# Films with (100) faces: calculated electron affinity, minimum direct gap and mean nearest-neighbour distance

For 14 films with (100) faces, the electron affinity, minimum direct gap and mean nearest-neighbour distance listed in the table are results of calculations carried out with GPAW at the PBEsol level.

\begin{tabular}{lrrrrr}
\hline
crystal & crystal structure & film & electron affinity (eV) & minimum direct gap (eV) & mean nearest-neighbour distance (Å) \\
\hline
Pb5Te2Se3(100) & C2/m & 19.1 Å & 4.111 & 0.68 & 2.956 \\
NaLiGa2Te4(100) & I-4 & 6.8 Å & 3.767 & 1.36 & 2.625 \\
PbBrF(100) & P4/nmm & 8.3 Å & 3.187 & 3.29 & 2.535 \\
Sc2GeTe2Se2(100) & Imm2 & 5.6 Å & 4.190 & 1.09 & 2.608 \\
Al2GaAs3(100) & I-4m2 & 8.0 Å & 4.250 & 1.51 & 2.443 \\
SrBrF(100) & P4/nmm & 8.3 Å & 1.630 & 4.37 & 2.635 \\
KMgBi(100) & – & 7 Å, K at the surface & 3.245 & 0.41 & 3.114 \\
BaClF(100) & P4/nmm & 10.9 Å & 1.091 & 4.99 & 2.748 \\
LiAlBr4(100) & Cmmm & 16.8 Å & 5.374 & 0.80 & 2.454 \\
BaSeS3(100) & P2\_1/m & 5.4 Å & 3.609 & 1.48 & 2.391 \\
LiAgSe(100) & P2\_1 & 12.3 Å & 3.652 & 1.36 & 2.537 \\
BaZnSO(100) & Cmcm & 3.9 Å & 2.210 & 2.63 & 2.145 \\
CsCuO(100) & Cmcm & 8.9 Å & 1.682 & 0.76 & 2.219 \\
Cd3Te2Se(100) & I-4m2 & 6.7 Å & 3.953 & 1.34 & 2.683 \\
\hline
\end{tabular}

Of the crystals in the table, KMgBi(100) has the largest mean nearest-neighbour distance, at 3.114 Å, while BaZnSO(100) has the smallest, at 2.145 Å. Knowing the mean nearest-neighbour distance of a crystal in this set says little about its minimum direct gap, since the two vary without any evident pattern. Although the mean nearest-neighbour distances of PbBrF(100) (2.535 Å) and LiAgSe(100) (2.537 Å) are almost equal, their minimum direct gaps differ markedly, at 3.29 eV and 1.36 eV.